Here I collect 16 crystals of space group F-43m and give their minimum optical phonon frequency, elastic constant C12 and heat capacity at 300 K, each calculated with PBEsol using VASP 6.6.1.

| crystal | min. optical phonon at Γ (cm⁻¹) | C12 (GPa) | isobaric heat capacity at 300 K (J/(K·mol of atoms)) |
|---|---|---|---|
| Be5Co | 293.68 | 67.36 | 17 |
| Be5Pd | 280.51 | 54.07 | 18 |
| Li2AlPt | 210.46 | 78.41 | 22 |
| Li2GaIr | 175.21 | 92.96 | 22 |
| Li2AlPd | 204.86 | 63.97 | 22 |
| TiAlIrRu | 215.69 | 148.91 | 22 |
| Li2GaPd | 158.95 | 68.14 | 23 |
| Li2GaAu | 133.77 | 61.84 | 23 |
| LiMgRhSn | 148.18 | 82.08 | 23 |
| LiMgCdPd | 137.23 | 69.32 | 24 |
| TiAlCuIr | 110.25 | 180.17 | 24 |
| TiAlCuPt | 95.40 | 171.44 | 24 |
| LiAgPtSn | 126.65 | 114.64 | 24 |
| TiAlAgIr | 88.34 | 175.03 | 24 |
| Na2CdPb | 81.58 | 23.54 | 26 |
| Na2AgSn | 80.30 | 30.48 | 26 |

The highest minimum optical phonon frequency in the table belongs to Be5Co, at 293.68 cm⁻¹, and the lowest to Na2AgSn, at 80.30 cm⁻¹. Crystals with a higher heat capacity at 300 K mostly have a lower minimum optical phonon frequency.

Compare LiMgCdPd with Li2GaAu. Although LiMgCdPd has the higher heat capacity at 300 K, 24 J/(K·mol of atoms) against 23 J/(K·mol of atoms), its minimum optical phonon frequency of 137.23 cm⁻¹ is higher than that of Li2GaAu, 133.77 cm⁻¹. Averaged over the 3 crystals that contain silver, the minimum optical phonon frequency is 98.43 cm⁻¹, compared with 172.75 cm⁻¹ for the remaining crystals.